## Calculated formation energies of crystals of space group Pa-3

Calculated formation energies are given for 10 crystals of space group Pa-3. The calculations used PBE and were run in GPAW. The column of mean atomic mass is included for reference and is determined by composition alone.

```
crystal  mean atomic mass (u)  formation energy (eV/atom)
GeO2                       35                     −1.3793
SnTe2O6                    52                     −1.2366
SnS2O6                     31                     −1.2100
SrTe2                     114                     −1.0532
CoSe2                      72                     −0.2746
OsSe2                     116                     −0.1759
SnS2                       61                     −0.1446
NbAs2                      81                      0.1601
AgAs2                      86                      0.1912
ReTe2                     147                      0.2381
```

In this table the formation energy is highest for ReTe2 and lowest for GeO2, with values of 0.2381 eV/atom and −1.3793 eV/atom. Crystals with a higher formation energy tend to have a higher mean atomic mass as well, though not in every case. A counterexample is SnS2 against SrTe2: its formation energy is higher (−0.1446 eV/atom against −1.0532 eV/atom), but its mean atomic mass of 61 u is lower than the 114 u of SrTe2.